# A comparison of maximum zone-centre phonon frequency without LO shift and lattice parameter a across crystals of the Cu3Au type that contain palladium

Calculations with PET-OMat-S in UPET provide the maximum zone-centre phonon frequency without LO shift and lattice parameter a of 16 crystals of the Cu3Au type that contain palladium, which are set out in the table below. Unlike the other columns, the mean atomic mass is not calculated but simply follows from the formula of each crystal.

```
crystal,mean atomic mass (u),"max. phonon at Γ, no LO shift (cm⁻¹)",a (Å)
V3Pd,64.8,268.5,3.83
LuPd3,123.6,167.9,4.08
Mg3Pd,44.8,305.4,4.21
FePd3,93.8,206.9,3.89
Au3Pd,174.3,157.4,4.10
Co3Pd,70.8,236.0,3.65
Fe3Pd,68.5,270.9,3.73
TiPd3,91.8,205.0,3.92
TaPd3,125.1,191.4,3.97
AlPd3,86.6,225.0,3.90
PdRu3,102.4,200.4,3.83
Cu3Pd,74.3,233.2,3.71
ScPd3,91.1,196.2,4.01
AuPd3,129.1,194.0,3.99
PdPt3,172.9,195.2,3.96
Ni3Pd,70.6,264.4,3.63
```

The highest maximum zone-centre phonon frequency without LO shift in the table is found for Mg3Pd, namely 305.4 cm⁻¹, and the lowest for Au3Pd, namely 157.4 cm⁻¹. The maximum zone-centre phonon frequency without LO shift and the mean atomic mass tend to run in opposite directions here: a higher maximum zone-centre phonon frequency without LO shift usually goes together with a lower mean atomic mass. An exception can be seen in PdPt3 compared with LuPd3, since PdPt3 has a higher maximum zone-centre phonon frequency without LO shift (195.2 cm⁻¹ as opposed to 167.9 cm⁻¹) but a higher mean atomic mass (172.9 u as opposed to 123.6 u). ScPd3 and PdPt3 share almost the same maximum zone-centre phonon frequency without LO shift (196.2 cm⁻¹ as against 195.2 cm⁻¹), and yet the mean atomic mass of ScPd3, 91.1 u, stands clearly apart from the 172.9 u of PdPt3.